The table below collects the calculated minimum direct gap and effective hole mass of 9 crystals of three elements, obtained with RPBE+D3 in GPAW. All structures had first been relaxed with PBE. The mean atomic mass in the table is not a result of the calculations but follows from the formula.

| crystal | structure | mean atomic mass (u) | minimum direct gap (eV) | hole mass (mₑ) |
|---|---|---|---|---|
| GeSnN2 | Ima2 | 54.84 | 1.55 | 0.6 |
| AlGa2N3 | P6_3mc | 34.74 | 2.45 | 0.6 |
| MgZnSe2 | P3m1 | 61.91 | 1.72 | 0.4 |
| AlGa2As3 | P6_3mc | 65.20 | 0.66 | 0.1 |
| AlIn5P6 | P3m1 | 65.58 | 0.84 | 0.2 |
| AlGa3O6 | Cm | 33.21 | 2.59 | 3.4 |
| Al2AsP | Cm | 39.96 | 1.61 | 0.3 |
| Al5GaN6 | P31m | 24.06 | 3.67 | 0.7 |
| AlGa2P3 | P6_3mc | 43.23 | 1.67 | 0.3 |

Of the crystals listed, Al5GaN6 has the largest minimum direct gap, 3.67 eV, and AlGa2As3 the smallest, 0.66 eV. A higher mean atomic mass is, for the most part, accompanied by a smaller minimum direct gap.

One exception is MgZnSe2: its mean atomic mass is higher than that of Al2AsP (61.91 u against 39.96 u), yet its minimum direct gap, 1.72 eV, is larger than that of Al2AsP, 1.61 eV. On average, the minimum direct gap is 2.56 eV for the 3 crystals that contain nitrogen, against 1.51 eV for the rest. In the series AlGa2N3 2.45 eV, AlGa2P3 1.67 eV, AlGa2As3 0.66 eV, the minimum direct gap decreases steadily from one member to the next.